## Lattice parameter a and lattice parameter b for a set of crystals of space group Pmn2_1

In this exercise we examine 10 crystals of space group Pmn2_1. The table reports their lattice parameter a and lattice parameter b, each calculated with LAK as implemented in VASP 6.6.1.

```
crystal  a (Å)   b (Å)
AlInP2   4.036  7.0371
GaAlP2   3.885  6.7296
AgBiF4   3.755  6.4287
AlBP2    3.497  6.3293
InAlN2   3.320  5.9066
Al2SeS   3.760  5.7468
TiPtGe2  3.726  5.7051
NiPdGe2  3.537  5.6730
TiPtSi2  3.550  5.5259
GaAlN2   3.166  5.4846
```

A general tendency may be observed here: the larger the lattice parameter b, the larger, as a rule, the lattice parameter a. The tendency does not hold in every case. Compare AlBP2 and TiPtGe2: the former has the larger lattice parameter b (6.3293 Å against 5.7051 Å), but its lattice parameter a is smaller (3.497 Å against 3.726 Å). Averaged over the 3 crystals that contain phosphorus, the lattice parameter b is 6.6987 Å. For the remaining crystals the mean is 5.7815 Å.